For each of 15 crystals that contain silicon, the file records the formation energy and density as calculated with PBEsol using VASP 6.6.1.

```
crystal	structure	formation energy (eV/atom)	density (g/cm³)
Rb8SiGeO8	P1	-1.86	4.13
NbNiSi2	Pmm2	-0.43	6.35
Cd3Ni4Si3	Pm	-0.28	7.52
TiNbSi4	I4/mmm	-0.18	4.32
PrNi2Si3	P6/mmm	-0.71	6.68
Zr2NiPtSi4	Pm	-0.58	7.34
TlIr2Si2	P-3m1	-0.04	12.74
Ta4V6SiGe	P-3m1	-0.33	10.83
Ni4Si5Ge3	P-43m	-0.34	5.91
Si2Ge3SnN8	R-3m	-0.30	5.98
AgSi3	P6_3/mmc	0.46	5.10
SiGe	NiAs type	0.28	4.74
Ti2NiWSi4	Pm	-0.48	6.83
Si2GeSn	P31m	0.08	4.30
SnSiO4	Fmmm	-2.02	2.54
```

Of the crystals listed, SnSiO4 has the lowest density (2.54 g/cm³) and TlIr2Si2 the highest (12.74 g/cm³). Across these entries, density does not follow formation energy in any obvious way. Splitting the table, the 3 crystals that contain tin average 4.27 g/cm³ in density, and the remainder 6.87 g/cm³.